Effective electron mass, elastic constant C12, Debye temperature and effective hole mass of crystals of space group P-3m1: calculated values

For each of 14 crystals of space group P-3m1, the table gives the effective electron mass, elastic constant C12, Debye temperature and effective hole mass as calculated with PBEsol in Quantum ESPRESSO.

| crystal | electron mass (mₑ) | C12 (GPa) | elastic Debye temperature (K) | hole mass (mₑ) |
|---|---|---|---|---|
| CdPb2Se3 | 0.2 | 44.27 | 193.55 | 0.32 |
| Be2CdN2 | 0.2 | 95.09 | 561.61 | 0.64 |
| Sr2CaSe3 | 0.4 | 24.74 | 285.49 | 0.39 |
| Ca3SeS2 | 0.4 | 29.65 | 409.71 | 0.47 |
| CaAl2C2 | 0.4 | 63.76 | 850.37 | 0.46 |
| Sr3SeS2 | 0.4 | 25.89 | 309.32 | 0.51 |
| Y3Sc2InN6 | 0.3 | 104.53 | 624.88 | 0.55 |
| AlGa2InO6 | 0.2 | 194.73 | 543.15 | 1.62 |
| Sr2CaO3 | 0.5 | 58.16 | 488.72 | 0.82 |
| Ca2MgO3 | 0.7 | 79.40 | 692.63 | 0.89 |
| Zr2SN2 | 0.4 | 146.95 | 529.29 | 0.41 |
| ScAl2InO6 | 0.4 | 152.34 | 676.77 | 1.58 |
| Ba3SeS2 | 0.4 | 24.74 | 238.64 | 0.53 |
| YAl2InO6 | 0.4 | 136.25 | 609.16 | 1.66 |

Where the Debye temperature is higher, the elastic constant C12 is mostly higher too. The tendency does not hold for CaAl2C2 and AlGa2InO6. With 850.37 K against 543.15 K, CaAl2C2 has the higher Debye temperature, but its elastic constant C12, 63.76 GPa, is lower than that of AlGa2InO6, 194.73 GPa. The 4 crystals that contain indium have a mean elastic constant C12 of 146.96 GPa, the others a mean of 59.27 GPa. Along Ca3SeS2 29.65 GPa, Sr3SeS2 25.89 GPa, Ba3SeS2 24.74 GPa, where one element moves down its group, the elastic constant C12 falls step by step.